## Effective hole mass and minimum direct gap of crystals of four elements

Below are effective hole mass and minimum direct gap of 12 crystals of four elements. We calculated them with SIESTA 5.4.2 at the LDA level. We did not relax the structures again here. They had already been relaxed with PBEsol. The mean atomic mass follows directly from each formula.

<table>
<tr><th>crystal</th><th>structure</th><th>hole mass (mₑ)</th><th>minimum direct gap (eV)</th><th>mean atomic mass (u)</th></tr>
<tr><td>Al3Ga3In2N8</td><td>Pm</td><td>0.5</td><td>1.611</td><td>39.5</td></tr>
<tr><td>Li2BiSbO6</td><td>R3</td><td>3.3</td><td>1.740</td><td>44.1</td></tr>
<tr><td>Hf2TiSiO8</td><td>Cmm2</td><td>2.2</td><td>2.021</td><td>46.7</td></tr>
<tr><td>HfSiSn2O8</td><td>Cmm2</td><td>1.7</td><td>1.817</td><td>47.7</td></tr>
<tr><td>Y2TaNbO8</td><td>C2</td><td>1.8</td><td>3.732</td><td>48.3</td></tr>
<tr><td>Y2ScInN4</td><td>R3m</td><td>0.4</td><td>1.402</td><td>49.2</td></tr>
<tr><td>Zn2CdHgS4</td><td>P3m1</td><td>0.3</td><td>0.736</td><td>71.5</td></tr>
<tr><td>ZrSnPb2O6</td><td>P4mm</td><td>1.1</td><td>2.540</td><td>72.0</td></tr>
<tr><td>ZnCd2HgS4</td><td>Cm</td><td>0.5</td><td>0.384</td><td>77.4</td></tr>
<tr><td>Sn4TeSe4S3</td><td>P3m1</td><td>0.6</td><td>0.599</td><td>84.5</td></tr>
<tr><td>MgCd3Te2Se2</td><td>P3m1</td><td>0.3</td><td>0.343</td><td>96.8</td></tr>
<tr><td>YInPb2Se5</td><td>Cmc2_1</td><td>0.4</td><td>1.304</td><td>112.6</td></tr>
</table>

On the whole, the effective hole mass is larger in crystals whose minimum direct gap is larger. Y2ScInN4 breaks the pattern when set beside Sn4TeSe4S3. Its minimum direct gap is larger (1.402 eV against 0.599 eV). Its effective hole mass, however, is smaller (0.4 mₑ against 0.6 mₑ). Another exception is ZrSnPb2O6 compared with Li2BiSbO6. The larger minimum direct gap belongs to ZrSnPb2O6, with 2.540 eV versus 1.740 eV for Li2BiSbO6. The effective hole mass of ZrSnPb2O6 is still smaller, at 1.1 mₑ versus 3.3 mₑ for Li2BiSbO6. The minimum direct gap ranges from 0.343 eV for MgCd3Te2Se2 to 3.732 eV for Y2TaNbO8. Averaged over the 5 crystals that contain oxygen, the minimum direct gap is 2.370 eV. For the rest it is 0.911 eV.